### Formation energies for a set of crystals that contain niobium

We computed the formation energies of 17 crystals that contain niobium with PBE in GPAW. The values are listed below. The mean atomic mass is given for reference. It depends only on the formula and was not computed.

<table>
<tr><th>crystal</th><th>structure</th><th>mean atomic mass (u)</th><th>formation energy (eV/atom)</th></tr>
<tr><td>ScNbO4</td><td>Cmc2_1</td><td>34</td><td>-2.99</td></tr>
<tr><td>NbWO5</td><td>I4mm</td><td>51</td><td>-2.25</td></tr>
<tr><td>HfNbIr2O8</td><td>C2/m</td><td>65</td><td>-1.88</td></tr>
<tr><td>Li4Sc2TaNbS8</td><td>C2/m</td><td>41</td><td>-1.44</td></tr>
<tr><td>ZrHfNb2N4</td><td>Pmc2_1</td><td>64</td><td>-1.38</td></tr>
<tr><td>TaNbN2</td><td>Pmma</td><td>75</td><td>-1.10</td></tr>
<tr><td>Hf3Ti2NbC6</td><td>C2/m</td><td>66</td><td>-0.88</td></tr>
<tr><td>TiNb3SiC3</td><td>P3m1</td><td>49</td><td>-0.69</td></tr>
<tr><td>Ta5NbC6</td><td>Pmmm</td><td>89</td><td>-0.66</td></tr>
<tr><td>NbMoAs2</td><td>P2_1/m</td><td>85</td><td>-0.43</td></tr>
<tr><td>Ti4Ta2NbVSi8</td><td>Cmmm</td><td>58</td><td>-0.41</td></tr>
<tr><td>Nb3Sb</td><td>Pm-3n</td><td>100</td><td>-0.30</td></tr>
<tr><td>Ta3NbSe10</td><td>P4mm</td><td>102</td><td>-0.29</td></tr>
<tr><td>TaNbMo3</td><td>R3m</td><td>112</td><td>-0.14</td></tr>
<tr><td>TaNbTeC</td><td>Imm2</td><td>103</td><td>-0.01</td></tr>
<tr><td>Nb2Mn</td><td>P-3m1</td><td>80</td><td>0.04</td></tr>
<tr><td>NbGaGe2</td><td>P6_3mc</td><td>77</td><td>0.22</td></tr>
</table>

At the two ends of the range in formation energy are NbGaGe2, with 0.22 eV/atom, and ScNbO4, with -2.99 eV/atom. Looking down the table, one sees that the mean atomic mass mostly follows the formation energy: crystals with a higher formation energy usually have a higher mean atomic mass.

TiNb3SiC3 is an exception to this trend: its formation energy is higher than that of HfNbIr2O8 (-0.69 eV/atom against -1.88 eV/atom), yet its mean atomic mass is lower (49 u against 65 u). The mean formation energy is -2.37 eV/atom for the 3 crystals that contain oxygen and -0.53 eV/atom for all other entries.